## Calculated mean nearest-neighbour distance and density for crystals of space group C2/m that contain nickel

This page collects the mean nearest-neighbour distance and density of 10 crystals of space group C2/m that contain nickel, as calculated with PET-OMat-S in UPET. The mean atomic mass is not a calculated result. It follows directly from the chemical formula.

| crystal | mean nearest-neighbour distance (Å) | mean atomic mass (u) | density (g/cm³) |
|---|---|---|---|
| NiCu3 | 2.517 | 62.33 | 9.0 |
| Ni2AgAu | 2.680 | 105.56 | 12.2 |
| Ga2Ni3Sb2 | 2.443 | 79.86 | 7.8 |
| Fe3Ni4 | 2.481 | 57.47 | 8.5 |
| CrNiB8 | 1.790 | 19.72 | 4.3 |
| Ni5Te8 | 2.603 | 101.10 | 7.8 |
| Fe3Ni2 | 2.429 | 56.98 | 8.3 |
| Li3Co2NiO6 | 1.957 | 24.45 | 4.9 |
| SrZrNi4P4 | 2.368 | 53.75 | 6.3 |
| Al5Ni | 2.661 | 32.27 | 3.6 |

The density ranges from 3.6 g/cm³ for Al5Ni up to 12.2 g/cm³ for Ni2AgAu. Crystals with a higher mean atomic mass mostly show a higher density as well, with some exceptions. One exception is Ni5Te8 against Fe3Ni4: Ni5Te8 has the higher mean atomic mass (101.10 u against 57.47 u), yet its density is lower, at 7.8 g/cm³ compared with 8.5 g/cm³. Why is Ni5Te8 less dense than Fe3Ni4 when its atoms are heavier? Its volume per atom is 21.5 Å³, against 11.2 Å³ for Fe3Ni4, and that is what decides it.